# Transverse speed of sound, elastic constant C44 and mean nearest-neighbour distance for crystals of four elements

Each row holds one of 17 crystals of four elements. The columns give the transverse speed of sound, elastic constant C44 and mean nearest-neighbour distance, calculated with PET-OMat-S in UPET.

| crystal | transverse speed of sound (km/s) | C44 (GPa) | mean nearest-neighbour distance (Å) |
|---|---|---|---|
| NaLaW2Se8 (I-4) | 1.27 | 8 | 2.4745 |
| Hg5TeSe2S2 (I-4m2) | 1.38 | 21 | 2.6823 |
| LaMgAlAu (F-43m) | 1.41 | 13 | 3.1096 |
| InCuAgPd (P3m1) | 1.59 | 37 | 2.7212 |
| AlIn3BiAs3 (R3m) | 1.83 | 16 | 2.6692 |
| MgZnCd2Se4 (I-4) | 1.97 | 25 | 2.5556 |
| PtSn3Se2S6 (R-3m) | 2.18 | 26 | 2.5131 |
| CdCoIrSi (P4mm) | 2.51 | 67 | 2.5206 |
| TiZnIn2N4 (P-6m2) | 2.85 | 56 | 2.0709 |
| ScZrInC (P-6m2) | 3.05 | 45 | 2.5258 |
| ScGaIn3N5 (R3m) | 3.07 | 47 | 2.1032 |
| TaNb3Mo2C3 (P3m1) | 3.33 | 78 | 2.1651 |
| LaVBN (P4/nmm) | 3.39 | 74 | 1.9773 |
| Nb3Co3Si2Ge (P-6) | 3.41 | 125 | 2.4601 |
| VCoNiSi3 (R3m) | 3.61 | 65 | 2.3314 |
| Ti3Co3Si2Ge (P-62m) | 3.73 | 111 | 2.4196 |
| NbMo2CN2 (P3m1) | 4.73 | 168 | 2.1839 |

The highest transverse speed of sound in the table belongs to NbMo2CN2, at 4.73 km/s. The lowest belongs to NaLaW2Se8, at 1.27 km/s. The transverse speed of sound and the elastic constant C44 tend to rise together. Where the transverse speed of sound is higher, the elastic constant C44 is mostly higher too. ScGaIn3N5 and CdCoIrSi go against this tendency. ScGaIn3N5 has the higher transverse speed of sound of the two (3.07 km/s against 2.51 km/s). Yet its elastic constant C44 is lower (47 GPa against 67 GPa). Another exception is the pair of VCoNiSi3 and TaNb3Mo2C3. VCoNiSi3 has the higher transverse speed of sound, with 3.61 km/s against 3.33 km/s. Yet the elastic constant C44 of VCoNiSi3 is lower, with 65 GPa against 78 GPa. For the 3 crystals that contain niobium, the transverse speed of sound averages 3.82 km/s. For all others it averages 2.42 km/s.